# Distance to the site's neighbours and maximum atomic spin moment of point defects in crystals that contain tin

The following table contains calculated distance to the site's neighbours and maximum atomic spin moment for 17 point defects in crystals that contain tin. All calculations used r2SCAN+D3(BJ) and were run in VASP.

```
crystal,crystal structure,defect,mean distance to neighbours (Å),max. spin moment of an atom (μB)
PtSnSe2S2,P3m1,"P-doped, cell of 36 atoms",2.3200,0.207
MgSnO2,Pm,"In-doped, cell of 24 atoms",2.2932,0.226
PtSnS4,C2/m,"As-doped, cell of 36 atoms",2.5410,0.228
HfSnS4,P3m1,"P-doped, cell of 24 atoms",2.5679,0.263
SnF4,I4/mmm,"In-doped, cell of 25 atoms",2.0806,0.273
Sn3Se4S2,P-3m1,"P-doped, cell of 36 atoms",2.5904,0.275
SnSeS,P2_1/m,"P-doped, cell of 24 atoms",2.5916,0.285
GeSnSe3S,P3m1,"P-doped, cell of 24 atoms",2.4315,0.290
Sn4SeS7,P3m1,"As-doped, cell of 36 atoms",2.6593,0.291
Sn2Se3S,P2/m,"P-doped, cell of 24 atoms",2.5904,0.291
Sn2SeS3,P3m1,"As-doped, cell of 36 atoms",2.6601,0.296
BaSnF4,P4/nmm,"In-doped, cell of 24 atoms",2.1853,0.402
SnS2,R-3m,"Ir-doped, cell of 36 atoms",2.3885,0.428
TiSnS4,P-3m1,"V-doped, cell of 24 atoms",2.4187,1.173
HfSnSe4,P-3m1,"V-doped, cell of 36 atoms",2.5301,1.289
VSnSe2S2,P-3m1,"In-doped, cell of 24 atoms",2.5736,1.330
SnSe2,CdI2 type,11.1% V,2.5682,1.531
```

The maximum atomic spin moment ranges from 0.207 μB for P-doped PtSnSe2S2 to 1.531 μB for SnSe2 with 11.1% V. The data do not reveal any clear connection between the maximum atomic spin moment and the distance to the site's neighbours. A similar maximum atomic spin moment does not imply a similar distance to the site's neighbours: In-doped SnF4 and P-doped Sn3Se4S2 have a maximum atomic spin moment of 0.273 μB and 0.275 μB respectively, whereas their distances to the site's neighbours are 2.0806 Å and 2.5904 Å.